Computed density and volume per atom of crystals that contain lead

This table gives the density and volume per atom of 6 crystals that contain lead. The values come from SCAN calculations run in VASP. The mean atomic mass is not a result of the calculations. It follows from the formula.

```
crystal    structure  mean atomic mass (u)  density (g/cm³)  volume per atom (Å³)
TlPb            R-3m                   206             11.4                  30.0
Sn2Pb3Se5       C2/m                   125              7.4                  28.3
Zn2PbBiP        P4mm                   116              7.6                  25.2
Zn2PbSbP        P4mm                    98              6.6                  24.6
Zn2PbAsP        P4mm                    89              6.4                  23.2
Li2AlPb       P4/mmm                    62              5.5                  18.6
```

Among these crystals, the density is highest for TlPb (11.4 g/cm³). It is lowest for Li2AlPb (5.5 g/cm³). Crystals with a higher density mostly have a larger volume per atom as well. This is a tendency, and exceptions occur. Zn2PbBiP and Sn2Pb3Se5 form an exception. The density of Zn2PbBiP is 7.6 g/cm³, against 7.4 g/cm³ for Sn2Pb3Se5. The volume per atom of Zn2PbBiP is 25.2 Å³, which is smaller than the 28.3 Å³ of Sn2Pb3Se5. Density is the mean atomic mass divided by the volume per atom. With mass in u and volume in Å³, the quotient is multiplied by 1.6605 to give g/cm³. In the series Zn2PbAsP 6.4 g/cm³, Zn2PbSbP 6.6 g/cm³, Zn2PbBiP 7.6 g/cm³, only one element changes, moving down its group. The density increases every time.